# Table of shear modulus, minimum direct gap and bulk modulus for a set of crystals that contain sulfur

For 14 crystals that contain sulfur, the shear modulus, minimum direct gap and bulk modulus have been calculated with PBEsol, using the unnamed plane-wave code. The results are collected in the table below. These calculations leave open whether all of the crystals can actually be made, and some of them have so far existed only on paper.

| crystal | structure | shear modulus (GPa) | minimum direct gap (eV) | bulk modulus (GPa) |
|---|---|---|---|---|
| AlInS2 | C2/c | 11.1 | 0.82 | 23.55 |
| Cd4Hg2SeS5 | P3m1 | 16.6 | 0.18 | 59.28 |
| ZnCd3SeS3 | R3m | 19.9 | 1.01 | 62.49 |
| CaHgSO | P6_3mc | 20.4 | 0.75 | 69.45 |
| HgPb3Te3S | Pmm2 | 21.2 | 0.39 | 39.04 |
| PtTeS | F-43m | 22.2 | 0.77 | 46.30 |
| In2S3 | R-3c | 25.2 | 0.68 | 80.13 |
| Zn2CdS3 | P6_3mc | 26.3 | 1.47 | 70.49 |
| MgCu2SiSe2S2 | Fmm2 | 26.9 | 1.21 | 75.04 |
| La4TeSO4 | Cmmm | 29.8 | 2.39 | 75.28 |
| CsY2CuS4 | Cmcm | 33.8 | 1.02 | 59.40 |
| ZrSF2 | P4/mmm | 42.9 | 1.27 | 94.76 |
| HfS2 | P2_1/c | 43.7 | 1.12 | 74.24 |
| Al2S3 | R-3c | 56.2 | 2.69 | 102.76 |

Crystals with a larger minimum direct gap tend to have a higher shear modulus as well, although the relation is not strict. AlInS2 and HgPb3Te3S form an exception: the larger minimum direct gap belongs to AlInS2 (0.82 eV, compared with 0.39 eV), whereas its shear modulus (11.1 GPa) is lower than that of HgPb3Te3S (21.2 GPa). Another exception concerns ZnCd3SeS3 and In2S3. With a minimum direct gap of 1.01 eV, ZnCd3SeS3 exceeds In2S3 (0.68 eV) in this respect, but its shear modulus (19.9 GPa) is lower than that of In2S3 (25.2 GPa).